### Mean nearest-neighbour distances for a set of crystals that contain barium

We calculated the mean nearest-neighbour distances of 20 crystals that contain barium with PET-OMAD-S, using UPET, and collected the results in the table below. We list the mean atomic mass for reference. It is taken from the formula rather than computed.

```
crystal	structure	mean atomic mass (u)	mean nearest-neighbour distance (Å)
Ba5Bi3	P6_3/mcm	164	3.5313
Ba3BPO7	P6_3mc	47	1.7768
BaSnF6	R-3	46	2.0846
BaCaHf2O6	P4/mmm	63	2.2210
Ba2N	R-3m	96	2.7305
BaLi3	Fm-3m	40	3.4559
BaSrTi2O6	R3m	42	2.0514
Ba2ZrHfP4	P4mm	84	2.6247
BaSrZr2S6	P-6m2	60	2.7002
Ba2Ca2Zn3HgO8	P4/mmm	55	2.1319
Ba2LaNbO6	C2/m	60	2.1671
BaCl2	Pnma	69	3.0868
BaGe2Sn	Cmcm	100	2.9093
Ba3Zr2HfO9	Cmmm	61	2.2542
BaCaTi2O6	P4/mmm	37	2.0955
BaSrAsI	R3m	107	3.2189
BaF2	Pnma	58	2.6152
Ba2CaTeO6	I4/m	54	2.1797
BaI2	Pnma	130	3.4700
KBa	CsCl type	88	4.4063
```

The mean nearest-neighbour distance and the mean atomic mass mostly move together here. A crystal with a larger mean nearest-neighbour distance usually also has a higher mean atomic mass. For BaLi3 against BaCaHf2O6 it works the other way: the larger mean nearest-neighbour distance belongs to BaLi3 (3.4559 Å against 2.2210 Å), but the mean atomic mass of BaLi3 is lower (40 u against 63 u).

Looking at the mean nearest-neighbour distance, KBa comes out on top with 4.4063 Å, and Ba3BPO7 comes last with 1.7768 Å. BaLi3 and BaI2 have nearly the same mean nearest-neighbour distance (3.4559 Å and 3.4700 Å), but clearly different mean atomic masses: 40 u for BaLi3 and 130 u for BaI2.